We calculated the density, band gap and mean nearest-neighbour distance of 12 crystals that contain fluorine with r2SCAN, using VASP, and collect the values below. The mean atomic mass listed here is derived from the formula rather than calculated.

| crystal | structure | density (g/cm³) | band gap (eV) | mean atomic mass (u) | mean nearest-neighbour distance (Å) |
|---|---|---|---|---|---|
| CuF | wurtzite | 6.05 | 0.349 | 41 | 1.910 |
| Li4NF | R-3m | 1.71 | 1.299 | 10 | 1.990 |
| Mg3CdF8 | P2/m | 3.95 | 5.584 | 28 | 1.993 |
| ZnF2 | Pbcn | 5.02 | 4.348 | 34 | 1.996 |
| InF3 | ReO3 type | 4.01 | 4.847 | 43 | 2.073 |
| NaScF4 | R-3m | 3.31 | 6.847 | 24 | 2.127 |
| MgHgF3 | cubic perovskite | 7.37 | 0.000 | 56 | 2.160 |
| K2PbF6 | Fm-3m | 4.29 | 4.200 | 44 | 2.282 |
| Ag8O3F | P-3m1 | 8.94 | 0.000 | 77 | 2.322 |
| Hg2IF | I4mm | 7.41 | 2.233 | 137 | 2.373 |
| PbF2 | Pnma | 8.54 | 4.745 | 82 | 2.440 |
| BaCaF4 | P4/mmm | 4.25 | 6.789 | 42 | 2.464 |

The mean nearest-neighbour distance spans from 1.910 Å for CuF to 2.464 Å for BaCaF4. As the mean nearest-neighbour distance grows, the mean atomic mass tends to grow with it, though not in every case. NaScF4 and CuF go against this tendency. NaScF4 has the larger mean nearest-neighbour distance (2.127 Å against 1.910 Å), yet its mean atomic mass, 24 u, is lower than that of CuF, 41 u.